### Results for crystals that contain oxygen: Young's modulus, effective hole mass and Debye temperature

Using PBEsol in GPAW, we computed the Young's modulus, effective hole mass and Debye temperature of 6 crystals that contain oxygen. The table summarizes these results. Such calculations leave open whether each of these crystals can be made. Some are so far known only on paper.

<table>
<tr><th>crystal</th><th>Young's modulus (GPa)</th><th>hole mass (mₑ)</th><th>elastic Debye temperature (K)</th></tr>
<tr><td>SiO2 (P4_2/mnm)</td><td>500.07</td><td>1.24</td><td>1157</td></tr>
<tr><td>AlBO3 (R-3c)</td><td>349.33</td><td>1.25</td><td>1040</td></tr>
<tr><td>SiCO4 (I4_1md)</td><td>173.77</td><td>2.08</td><td>737</td></tr>
<tr><td>BaZr2PbO6 (Pmm2)</td><td>184.51</td><td>0.69</td><td>432</td></tr>
<tr><td>ScNbPb2O6 (Amm2)</td><td>127.02</td><td>0.56</td><td>346</td></tr>
<tr><td>BaTiSO2 (P4/mmm)</td><td>185.34</td><td>0.58</td><td>496</td></tr>
</table>

In most cases, the crystals with a larger effective hole mass also have a higher Debye temperature. SiCO4 and SiO2 run against this trend. SiCO4 has the larger effective hole mass (2.08 mₑ against 1.24 mₑ). Yet its Debye temperature is lower (737 K against 1157 K). The effective hole mass reaches its maximum of 2.08 mₑ for SiCO4. Its minimum, 0.56 mₑ, belongs to ScNbPb2O6.